# Crystals of space group Fmm2 that contain nitrogen and their density and lattice parameter a

Below you will find 8 crystals of space group Fmm2 that contain nitrogen. Their density and lattice parameter a were computed with r2SCAN in the unnamed plane-wave code. Unlike the other columns, the mean atomic mass is taken from the formula and not from the calculations.

```
crystal      density (g/cm³)  mean atomic mass (u)  a (Å)
Ta2V2CN3               10.88                    65  5.541
Nb4C3N                  7.69                    53  5.723
CrW3C2N2               13.89                    82  5.562
WMo3N4                 10.95                    66  5.702
Nb4CN3                  8.03                    53  5.728
Sc7AlN8                 3.64                    28  7.321
Ta2V2C3N               10.42                    64  5.537
YScAl2In4N8             6.71                    47  6.402
```

Crystals with a higher mean atomic mass tend to have a smaller lattice parameter a, though not in every case. Not every pair follows this. For CrW3C2N2 the mean atomic mass is 82 u and the lattice parameter a is 5.562 Å. For Ta2V2C3N they are 64 u and 5.537 Å. So the higher mean atomic mass here comes with the larger lattice parameter a.